## Table of minimum direct gap, ionisation energy and electron affinity for films that contain strontium

Below are the calculated minimum direct gap, ionisation energy and electron affinity of 13 films that contain strontium. All values come from PBEsol calculations in CP2K 2026.2. All calculations start from structures relaxed with r2SCAN.

```
crystal,crystal structure,film,minimum direct gap (eV),ionisation energy (eV),electron affinity (eV)
SrF2(111),fluorite,13.2 Å,6.6,7.810,1.32
SrZrO3(001),Pnma,11.5 Å,3.8,5.773,2.01
Sr2MgWO6(100),I4/m,11.0 Å,1.9,5.546,3.64
Sr2ZrTiO6(100),I4/m,5.6 Å,3.6,5.495,1.92
Sr2HfSiO6(110),Fm-3m,8.2 Å,1.3,5.313,4.04
RbSrCO3F(11-20),P-6m2,7.9 Å,3.5,5.164,1.67
Sr2TaGaO6(100),I4/m,5.5 Å,3.5,4.910,1.54
SrCaCu2P2(11-20),P-3m1,4.0 Å,1.0,3.540,2.67
Sr3P4(010),Fdd2,8.6 Å,1.0,3.218,2.23
Sr2PdO3(001),Immm,12.7 Å,0.4,2.752,2.57
BaSrCa2Sb2O(100),I4mm,4.8 Å,0.9,2.409,1.53
Sr3CrN3(0001),P6_3/m,10.4 Å,0.3,2.360,2.07
BaSrO2(11-20),P-6m2,3.6 Å,1.4,1.984,0.84
```

- The minimum direct gap ranges from 0.3 eV for Sr3CrN3(0001) to 6.6 eV for SrF2(111).
- Crystals with a higher ionisation energy mostly have a larger minimum direct gap as well.
- Sr2PdO3(001) and BaSrO2(11-20) run against this tendency. The ionisation energy is 2.752 eV for Sr2PdO3(001) and 1.984 eV for BaSrO2(11-20), but the minimum direct gap of Sr2PdO3(001), 0.4 eV, is smaller than that of BaSrO2(11-20), 1.4 eV.